The values below were calculated, not measured. They cover formation energies for 12 crystals of space group R3m that contain iodine and were obtained with PBEsol in VASP 6.6.1. The mean atomic mass needed no calculation beyond the formula.

| crystal | mean atomic mass (u) | formation energy (eV/atom) |
|---|---|---|
| Hg2PI | 140 | -0.105 |
| AgAuI2 | 140 | -0.191 |
| Mg2AsI | 63 | -0.637 |
| Mg2PI | 52 | -0.653 |
| NaAgIBr | 84 | -0.926 |
| K2WI3Br3 | 98 | -0.964 |
| KIO3 | 43 | -1.104 |
| CsSnI3 | 126 | -1.107 |
| Cs2PbI3Cl3 | 107 | -1.202 |
| RbLuAsI | 116 | -1.204 |
| Cs2GeI3Cl3 | 92 | -1.228 |
| Cs2SnI3Cl3 | 97 | -1.339 |

Of the crystals listed, Hg2PI had the highest formation energy, -0.105 eV/atom, and Cs2SnI3Cl3 the lowest formation energy, -1.339 eV/atom. Across these crystals, the formation energy showed no clear dependence on the mean atomic mass. Of the crystals listed, 4 contain caesium. Their mean formation energy was -1.219 eV/atom, that of the others -0.723 eV/atom. With one element moving down its group, as in Cs2GeI3Cl3 -1.228 eV/atom, Cs2SnI3Cl3 -1.339 eV/atom, Cs2PbI3Cl3 -1.202 eV/atom, the formation energy showed no steady trend.